The table covers 16 yttrium-doped crystals. For each one it lists the distance to the site's neighbours and change in volume per atom, as calculated in UPET 0.3.1 with PET-OMat-S+D3(BJ).

```
crystal     crystal structure                     defect  mean distance to neighbours (Å)  change in volume (%)
ZrO2                 P4_2/nmc  Y-doped, cell of 24 atoms                            2.280                  1.76
LaCO                     C2/m  Y-doped, cell of 24 atoms                            2.307                 -2.33
Sr2ZrHfO6                I4/m  Y-doped, cell of 30 atoms                            2.594                 -1.38
Hf2AlPt2Sb              I-42d  Y-doped, cell of 24 atoms                            3.003                  1.51
LaCuO2                   R-3m  Y-doped, cell of 32 atoms                            2.312                 -1.87
ThSnI6                  P-31c  Y-doped, cell of 32 atoms                            3.019                 -1.01
BaSrF4                   R-3m  Y-doped, cell of 24 atoms                            2.337                 -3.86
MoS2                 P6_3/mmc  Y-doped, cell of 24 atoms                            2.573                  2.76
ScAlGa2N4               P-42m  Y-doped, cell of 32 atoms                            2.181                  1.61
Hf5Se4S6                 P3m1  Y-doped, cell of 45 atoms                            2.686                  0.77
ZrHf2Se3S3               P3m1  Y-doped, cell of 36 atoms                            2.723                  1.09
La2O3                   P-3m1  Y-doped, cell of 30 atoms                            2.421                 -1.43
LaNbO4                 I4_1/a  Y-doped, cell of 24 atoms                            2.392                 -4.22
Zr3HfO8                  Pmm2  Y-doped, cell of 24 atoms                            2.252                  2.07
ScAl2InN4                 I-4  Y-doped, cell of 32 atoms                            2.214                  1.45
ZrHf3O8                 P-42m  Y-doped, cell of 48 atoms                            2.223                  1.43
```

The largest distance to the site's neighbours in the table belongs to Y-doped ThSnI6, at 3.019 Å, and the smallest to Y-doped ScAlGa2N4, at 2.181 Å. Knowing the distance to the site's neighbours of a crystal here tells you little about its change in volume per atom. If we split the table, the 8 crystals that contain oxygen average 2.348 Å in distance to the site's neighbours, and the rest average 2.592 Å.